The table below lists the density, band gap and volume per atom of 17 crystals that contain aluminium, which I calculated with r2SCAN+rVV10 in VASP. Note on the mean atomic mass: it follows from the formula and does not depend on the calculations.

```
crystal      structure  density (g/cm³)  band gap (eV)  mean atomic mass (u)  volume per atom (Å³)
Al2B4PN5          P3m1             2.95            0.0                 16.52                   9.3
Al4C3             R-3m             3.00            1.7                 20.57                  11.4
ScAlN2            R-3m             4.23            1.1                 24.99                   9.8
BaAl2B2O7          R32             3.04            5.1                 27.08                  14.8
Al5GaP6          P-4m2             2.66            1.8                 32.54                  20.3
Al3B3Sb2N4        P3m1             4.60            0.0                 34.41                  12.4
Al2SeS           P-6m2             2.93            1.5                 41.25                  23.4
AlGaAsN            R3m             4.61            0.0                 46.41                  16.7
AlGaAg2S4          I-4             4.35            2.0                 55.09                  21.1
AlBiO3            P3m1             7.21            1.6                 56.79                  13.1
AlBSbAs           Pmm2             4.70            0.0                 58.62                  20.7
Al2TeSe            R3m             3.84            1.3                 65.13                  28.1
TiAl2W          P4/mmm             7.64            0.0                 71.42                  15.5
Al2Ga2Sb3P        Cmm2             4.61            0.5                 73.71                  26.5
Ti2Al3PtRu4        R3m             9.33            0.0                 77.60                  13.8
La3AlC           Pm-3m             5.38            0.0                 91.14                  28.1
Sc2AlBi3         P-6m2             7.56            0.0                123.97                  27.2
```

Of the crystals in the table, Ti2Al3PtRu4 has the highest density (9.33 g/cm³) and Al5GaP6 the lowest (2.66 g/cm³). In general, the density is higher where the mean atomic mass is higher, though not in every case. For Al2SeS and ScAlN2, the trend is reversed: Al2SeS has the higher mean atomic mass of the two (41.25 u and 24.99 u), but the density of Al2SeS (2.93 g/cm³) is lower than that of ScAlN2 (4.23 g/cm³). I attribute the lower density of Al2SeS to the space its atoms occupy. Its volume per atom is 23.4 Å³, while that of ScAlN2 is 9.8 Å³, and this difference more than offsets the higher mean atomic mass of Al2SeS. The 3 crystals that contain phosphorus have a mean density of 3.41 g/cm³, compared with 5.17 g/cm³ for the others.